For 17 crystals with the fcc structure, the shear modulus, lattice parameter a and longitudinal speed of sound given below were obtained from CHGNet 0.3.0 calculations carried out in the chgnet package.

```
crystal  shear modulus (GPa)  a (Å)  longitudinal speed of sound (km/s)
Pt                        27   3.98                               3.639
Ti                         6   4.12                               4.481
Ag                        17   4.16                               3.110
Ac                         4   5.66                               1.909
Hf                        10   4.47                               3.079
Rh                        56   3.85                               5.012
Ir                        76   3.88                               4.542
Zr                         8   4.54                               4.067
Al                         9   4.04                               4.848
Au                         8   4.17                               2.555
Ru                        44   3.82                               5.338
Sc                        11   4.62                               4.491
Co                        46   3.50                               4.473
Pd                        31   3.95                               4.203
Cu                        31   3.62                               4.879
Ni                        69   3.50                               5.825
Y                          8   5.09                               3.366
```

The highest longitudinal speed of sound in the table belongs to Ni (5.825 km/s), the lowest longitudinal speed of sound to Ac (1.909 km/s). A higher longitudinal speed of sound is, for most entries, accompanied by a smaller lattice parameter a. Sc and Pt run counter to this tendency. With 4.491 km/s, Sc has a higher longitudinal speed of sound than Pt with 3.639 km/s, but a larger lattice parameter a: 4.62 Å compared with 3.98 Å. Sc and Co have nearly the same longitudinal speed of sound (4.491 km/s and 4.473 km/s) but clearly different lattice parameters a (4.62 Å and 3.50 Å).